### Crystals of space group R3m that contain oxygen compared by minimum direct gaps

For 11 crystals of space group R3m that contain oxygen, the minimum direct gaps shown below come from calculations with LDA, run in SIESTA. These values rest on structures that had already been relaxed with a different method, PBEsol. Of all the numbers in the table, only the mean atomic mass is fixed by the formula instead of calculated. Calculations of this kind cannot tell whether all of these crystals can actually be made, and some of them exist only on paper.

| crystal | minimum direct gap (eV) | mean atomic mass (u) |
|---|---|---|
| In2O3 | 0.8 | 55.53 |
| AlGaHgO4 | 0.6 | 51.61 |
| InGaZnO4 | 1.3 | 44.85 |
| K2TaNbO6 | 1.8 | 44.80 |
| Zr2HfTiO8 | 2.1 | 44.73 |
| Ga2O3 | 1.9 | 37.49 |
| NaNbO3 | 3.4 | 32.78 |
| ScZnAlO4 | 2.6 | 28.76 |
| MgAlGaO4 | 2.9 | 26.43 |
| Al2O3 | 4.2 | 20.39 |
| MgAl2O4 | 4.5 | 20.32 |

Looking at minimum direct gap alone, MgAl2O4 leads with 4.5 eV, and AlGaHgO4 trails with 0.6 eV. By and large, the larger the minimum direct gap, the lower the mean atomic mass. In2O3 and AlGaHgO4 go against this tendency. In2O3 has the larger minimum direct gap (0.8 eV against 0.6 eV), yet its mean atomic mass is higher than that of AlGaHgO4: 55.53 u compared with 51.61 u. In the series Al2O3 4.2 eV, Ga2O3 1.9 eV, In2O3 0.8 eV, only one element changes, moving down its group, and the minimum direct gap drops every time.